Below are the formation energy, shear modulus and minimum optical phonon frequency of 8 crystals of space group Imm2. All values were calculated with MACE-MPA-0 in MACE 0.3.16.

| crystal | formation energy (eV/atom) | shear modulus (GPa) | min. optical phonon at Γ (cm⁻¹) |
|---|---|---|---|
| HfTiPb2O6 | -2.59 | 49.92 | 38 |
| In3As2P | -0.25 | 23.68 | 59 |
| SrZn2Si2 | -0.24 | 23.48 | 69 |
| Ni3Au | 0.16 | 57.65 | 81 |
| YSc3InN5 | -1.43 | 125.76 | 110 |
| VNiPt | -0.43 | 103.85 | 123 |
| TaSi4C5 | -0.07 | 102.40 | 129 |
| TiNbMo2 | -0.12 | 65.24 | 170 |

The minimum optical phonon frequency and the shear modulus tend to rise together: a higher minimum optical phonon frequency usually goes with a higher shear modulus. TiNbMo2 and YSc3InN5 break the pattern. The minimum optical phonon frequency is 170 cm⁻¹ for TiNbMo2 and 110 cm⁻¹ for YSc3InN5, yet the shear modulus of TiNbMo2, 65.24 GPa, is lower than the 125.76 GPa of YSc3InN5.